Below you will find 17 films that contain aluminium, each with its surface energy and band gap. These numbers were calculated, not measured: the method is PBE, and the program is VASP 6.6.1.

```
crystal             crystal structure    film  surface energy (J/m²)  band gap (eV)
Al2CoCuRu2(100)                  Cmmm   4.1 Å                  2.047           0.00
LiAlS2(11-20)                     R3m   7.6 Å                  0.313           2.61
SrAl2Si2(11-20)                 P-3m1   8.4 Å                  0.761           0.47
Al3Ga2SbAs4(11-20)                R3m   4.1 Å                  0.458           1.68
Sc2AlN3(001)                     C2/m   5.9 Å                  1.837           1.74
AlAg(001)                    I4_1/amd  10.5 Å                  0.932           0.00
AlGaAu(110)              half-Heusler   6.5 Å                  0.872           0.00
Al2NiCu(010)                       Cm   4.4 Å                  1.695           0.00
ZrAlNi(10-10)                   P-62m  17.9 Å                  2.086           0.00
AlIn2Cu3O6(010)                  C2/m   4.8 Å                  0.967           0.30
AlCo(110)                   CsCl type  12.1 Å                  2.132           0.00
AlInCu2O4(10-10)                P-3m1  10.8 Å                  0.379           0.39
AlGaO3(100)                      C2/m  17.9 Å                  0.422           3.08
Al12Mo(001)                      Im-3  11.4 Å                  1.179           0.00
Al3Cu(11-20)                     R-3m   4.3 Å                  1.048           0.00
Zr2HfAl3Ni3(010)                 Amm2  17.8 Å                  2.090           0.00
ZrAl(11-20)                   WC type   6.1 Å                  1.267           0.00
```

Crystals with a larger band gap mostly have a lower surface energy. Sc2AlN3(001) and AlGaAu(110) go against this. With 1.74 eV, Sc2AlN3(001) has the larger band gap (for AlGaAu(110) it is 0.00 eV), but the surface energy of Sc2AlN3(001), 1.837 J/m², is higher than that of AlGaAu(110), 0.872 J/m². The surface energy runs from 0.313 J/m² for LiAlS2(11-20) up to 2.132 J/m² for AlCo(110). On average, the surface energy is 1.957 J/m² for the 3 crystals that contain nickel and 1.044 J/m² for the remaining ones.